For 7 crystals of space group P-3m1 that contain oxygen, the table gives the elastic constant C33, shear modulus and lattice parameter c obtained from LDA calculations in VASP.

\begin{tabular}{lrrr}
\hline
crystal & C33 (GPa) & shear modulus (GPa) & c (Å) \\
\hline
ScInCu2O4 & 400.68 & 43 & 11.34 \\
ScGaCu2O4 & 485.12 & 53 & 11.29 \\
Ca2ZnO3 & 249.30 & 58 & 7.71 \\
ScAlCu2O4 & 522.09 & 60 & 11.26 \\
Ca2MgO3 & 273.95 & 90 & 7.86 \\
Mg2CdO3 & 324.45 & 90 & 7.62 \\
Mg2ZnO3 & 355.84 & 107 & 7.22 \\
\hline
\end{tabular}

In general, a larger lattice parameter c goes with a lower shear modulus in this table. With a lattice parameter c of 11.26 Å, ScAlCu2O4 exceeds Ca2ZnO3 (7.71 Å) in this respect, yet the shear modulus of ScAlCu2O4, 60 GPa, is higher than that of Ca2ZnO3, 58 GPa.